Films with (11-20) faces: minimum direct gap, electron affinity and ionisation energy

Listed below are 11 films with (11-20) faces together with their minimum direct gap, electron affinity and ionisation energy. These values were obtained from calculations with PBEsol performed in VASP. Before these calculations, the structures were relaxed with PBE.

```
crystal	crystal structure	film	minimum direct gap (eV)	electron affinity (eV)	ionisation energy (eV)
SnGeSiC(11-20)	R3m	3.8 Å	0.91	4.092	4.909
ZnGeAsP(11-20)	R3m	8.0 Å	0.49	4.717	4.960
Si2GeSnC2(11-20)	P3m1	3.5 Å	0.87	4.124	4.704
AlInS3(11-20)	R3c	12.7 Å	1.42	4.963	6.388
GaIn2As2P(11-20)	P3m1	4.2 Å	1.75	3.691	5.310
Sc2SeC(11-20)	R-3m	7.0 Å	0.93	3.343	4.035
SiGe(11-20)	P-3m1	9.9 Å, H-capped	1.24	3.513	4.554
BaCd2TeC(11-20)	P3m1	4.4 Å	0.80	2.779	3.468
B2PN(11-20)	P3m1	8.7 Å	0.94	3.966	4.747
AlInCdO4(11-20)	R3m	8.4 Å	1.14	4.797	5.901
GaInSbAs(11-20)	P3m1	8.7 Å	0.94	3.998	4.934
```

A tendency was apparent for the ionisation energy to be higher in crystals whose electron affinity was larger. A comparison of Si2GeSnC2(11-20) and GaIn2As2P(11-20) gave a contrary result: Si2GeSnC2(11-20) had a larger electron affinity (4.124 eV, against 3.691 eV for GaIn2As2P(11-20)), but its ionisation energy was lower (4.704 eV, against 5.310 eV). Among the crystals in the table, 4 contain carbon. Their mean electron affinity was 3.584 eV, while that of the others was 4.235 eV.